Crystals that contain nitrogen: minimum direct gaps

We calculate the minimum direct gaps of 15 crystals that contain nitrogen with PBEsol, running FLEUR, and collect the results in this table. All structures use geometries that LDA relaxed beforehand. The mean atomic mass column needs only the formula of each crystal, not a calculation.

```
crystal     structure  minimum direct gap (eV)  mean atomic mass (u)
BN        zinc blende                     8.88                    12
LiSi2N3        Cmc2_1                     5.55                    18
AlN              Pa-3                     2.33                    20
AlN          wurtzite                     4.28                    20
ScN          P6_3/mmc                     1.02                    29
MgMoN2       P6_3/mmc                     1.91                    37
YAlGaN3          P3m1                     1.38                    38
ZrGe5N8          R-3m                     0.99                    40
YScGaN3          P3m1                     1.68                    41
Sc2InN3         P-3m1                     0.97                    41
Sc3In2N5         Immm                     1.02                    43
GaInN2           P3m1                     0.41                    53
YInN2            P3m1                     0.75                    58
LuYGaN3          P3m1                     1.64                    63
LuInN2           P3m1                     1.03                    79
```

The table's largest minimum direct gap belongs to BN (8.88 eV), its smallest to GaInN2 (0.41 eV). Crystals with a higher mean atomic mass mostly have a smaller minimum direct gap. LuYGaN3 breaks the pattern relative to ZrGe5N8. Its mean atomic mass is higher (63 u against 40 u), while its minimum direct gap is larger (1.64 eV against 0.99 eV). The tendency likewise fails for YScGaN3 and ScN. With 41 u, the mean atomic mass of YScGaN3 is higher than the 29 u of ScN, while the minimum direct gap of YScGaN3 is larger, at 1.68 eV against 1.02 eV. The 5 crystals that contain indium have a mean minimum direct gap of 0.84 eV. The others average 2.97 eV.